Crystals that contain chlorine: minimum direct gap, volume per atom and density

The table below lists minimum direct gap, volume per atom and density for 10 crystals that contain chlorine, calculated with WC in Quantum ESPRESSO 7.5. The average atomic mass column is taken from the chemical formula, not computed.

| crystal | structure | minimum direct gap (eV) | mean atomic mass (u) | volume per atom (Å³) | density (g/cm³) |
|---|---|---|---|---|---|
| In4I2BrCl | Cm | 0.887 | 103.6 | 32.012 | 5.37 |
| Cs2LaAgCl6 | Fm-3m | 3.803 | 72.5 | 31.865 | 3.78 |
| Rb2LaAgCl6 | Fm-3m | 3.796 | 63.0 | 31.529 | 3.32 |
| K2LaAgCl6 | Fm-3m | 3.792 | 53.8 | 31.299 | 2.85 |
| KCl | rock salt | 5.150 | 37.3 | 30.756 | 2.01 |
| La2Br3Cl3 | P-6 | 3.641 | 78.0 | 27.934 | 4.64 |
| BaSrNCl | R3m | 1.459 | 68.6 | 24.587 | 4.63 |
| NaAgBrCl | R3m | 2.172 | 61.6 | 22.881 | 4.47 |
| LaAgNCl | R3m | 2.251 | 74.1 | 19.795 | 6.21 |
| NaLiCl2 | P4/mmm | 5.373 | 25.2 | 19.778 | 2.12 |

Density and minimum direct gap run against each other here: a higher density mostly comes with a smaller minimum direct gap. The tendency breaks for Cs2LaAgCl6 and K2LaAgCl6. Although the density of Cs2LaAgCl6 (3.78 g/cm³) is higher than that of K2LaAgCl6 (2.85 g/cm³), the minimum direct gap of Cs2LaAgCl6 (3.803 eV) is larger than that of K2LaAgCl6 (3.792 eV). La2Br3Cl3 and NaAgBrCl are another exception: La2Br3Cl3 has the higher density (4.64 g/cm³ against 4.47 g/cm³), yet its minimum direct gap is larger (3.641 eV against 2.172 eV). La2Br3Cl3 and BaSrNCl have nearly the same density (4.64 g/cm³ and 4.63 g/cm³) but clearly different minimum direct gap (3.641 eV and 1.459 eV). 3 of the crystals contain bromine. Their mean minimum direct gap is 2.233 eV, compared with 3.661 eV for the rest.